# Calculated values of minimum direct gap and lattice parameter c for crystals of space group R-3m that contain sulfur

The following table collects the calculated minimum direct gap and lattice parameter c of 6 crystals of space group R-3m that contain sulfur. The calculations were carried out in GPAW 26.7.0 at the LDA level. Unlike the other columns, the mean atomic mass is obtained from the formula and not from calculation.

| crystal | mean atomic mass (u) | minimum direct gap (eV) | c (Å) |
|---|---|---|---|
| RbBiS2 | 89.6 | 1.587 | 22.540 |
| CsLuS2 | 93.0 | 2.379 | 23.488 |
| CsLaS2 | 84.0 | 2.347 | 23.505 |
| NaLuS2 | 65.5 | 2.931 | 19.397 |
| YAgS2 | 65.2 | 1.890 | 17.492 |
| SnS2 | 60.9 | 0.944 | 17.431 |

With respect to the lattice parameter c, the extremes are CsLaS2 at 23.505 Å and SnS2 at 17.431 Å. The lattice parameter c and the mean atomic mass tend to rise together across the table. Of CsLaS2 and RbBiS2, it is CsLaS2 that has the larger lattice parameter c (23.505 Å, against 22.540 Å for RbBiS2). Its mean atomic mass, however, is lower: 84.0 u against 89.6 u.